Using the unnamed code with PBE, we obtained the work function, mean nearest-neighbour distance and surface energy of 7 films that contain aluminium, listed below.

| crystal | crystal structure | film | work function (eV) | mean nearest-neighbour distance (Å) | surface energy (J/m²) |
|---|---|---|---|---|---|
| Al3Ag(001) | P2/c | 12.1 Å | 4.06 | 2.83 | 0.746 |
| Al4NiCu2(11-20) | R3m | 5.5 Å | 4.29 | 2.52 | 1.172 |
| Al3Cu4AgPt2(010) | Cm | 4.2 Å | 4.61 | 2.50 | 1.173 |
| MgAlAu2(10-10) | P6_3/mmc | 7.6 Å | 4.34 | 2.65 | 1.236 |
| Al4CuRu(100) | P4/nmm | 6.2 Å | 4.32 | 2.48 | 1.321 |
| Zr2Al(101) | I4/mcm | 16.9 Å | 3.64 | 2.83 | 1.639 |
| HfAl2(10-10) | P6_3/mmc | 9.1 Å | 3.88 | 2.73 | 1.682 |

In this set, the work function spans 3.64 eV (Zr2Al(101)) to 4.61 eV (Al3Cu4AgPt2(010)). The mean nearest-neighbour distance and the work function broadly move in opposite directions: where the mean nearest-neighbour distance is larger, the work function is mostly smaller. Al3Ag(001) and HfAl2(10-10) go against this trend: Al3Ag(001) has the larger mean nearest-neighbour distance of the two (2.83 Å against 2.73 Å), yet its work function is larger (4.06 eV against 3.88 eV). For the 3 crystals that contain copper, the work function averages 4.41 eV. The other crystals average 3.98 eV.